## Calculated minimum direct gaps for crystals that contain nitrogen

For 6 crystals that contain nitrogen, minimum direct gaps were calculated with TASK in GPAW, and the table gives the results. Structures come from an earlier relaxation with HSE06. The mean atomic mass is not a calculated result but follows from the formula.

```
crystal   structure  minimum direct gap (eV)  mean atomic mass (u)
Si3Ge3N8         R3                    4.598                    30
Sc2InN3        C2/c                    2.337                    41
AlN       rock salt                    7.652                    20
Sc2AlN3        C2/c                    2.440                    26
BaZrN2       P4/nmm                    1.913                    64
YN        rock salt                    1.481                    51
```

Where the mean atomic mass is higher, the minimum direct gap is mostly smaller. The tendency fails for Si3Ge3N8 and Sc2AlN3: mean atomic mass 30 u against 26 u, minimum direct gap 4.598 eV against 2.440 eV. The crystal with the higher mean atomic mass, Si3Ge3N8, has the larger minimum direct gap.